The shear modulus, Poisson's ratio, elastic constant C12 and density of crystals of four elements

Using SevenNet 0.13.0 at the SevenNet-0 level, the shear modulus, Poisson's ratio, elastic constant C12 and density were worked out for 11 crystals of four elements, as the table shows.

| crystal | structure | shear modulus (GPa) | Poisson's ratio | C12 (GPa) | density (g/cm³) |
|---|---|---|---|---|---|
| In2BAs2P | I-4m2 | 11 | 0.4108 | 35.77 | 5.28 |
| MgInAsSe | R3m | 18 | 0.3110 | 30.23 | 4.28 |
| MgCd2NiO4 | P3m1 | 21 | 0.3960 | 78.87 | 5.30 |
| Al4SbAsP2 | P-42m | 31 | 0.3168 | 58.94 | 3.27 |
| Ti2Ta2NbIr5 | P4/mmm | 42 | 0.4223 | 225.79 | 15.89 |
| Ti3Co3SiGe2 | P-6 | 49 | 0.3685 | 130.23 | 6.72 |
| AlGaCoRu | P4mm | 59 | 0.3640 | 165.69 | 8.30 |
| Mo4BP2C | P-3m1 | 61 | 0.3992 | 232.36 | 7.56 |
| Co6PdPtSi8 | R3 | 62 | 0.3588 | 157.35 | 7.71 |
| CsLaSn2O6 | P4/mmm | 77 | 0.2647 | 93.93 | 7.01 |
| ZrHfTaN3 | P3m1 | 78 | 0.3814 | 244.84 | 11.78 |

The elastic constant C12 and the shear modulus tended to go up together in this table. One exception was Ti2Ta2NbIr5 compared with CsLaSn2O6. Its elastic constant C12 was higher, at 225.79 GPa versus 93.93 GPa, but its shear modulus, at 42 GPa, was lower than the 77 GPa of CsLaSn2O6. Averaged over the 3 crystals that contain arsenic, the shear modulus came to 20 GPa. For the others it was 56 GPa. At one end of the range was ZrHfTaN3, with a shear modulus of 78 GPa. At the other was In2BAs2P, with 11 GPa.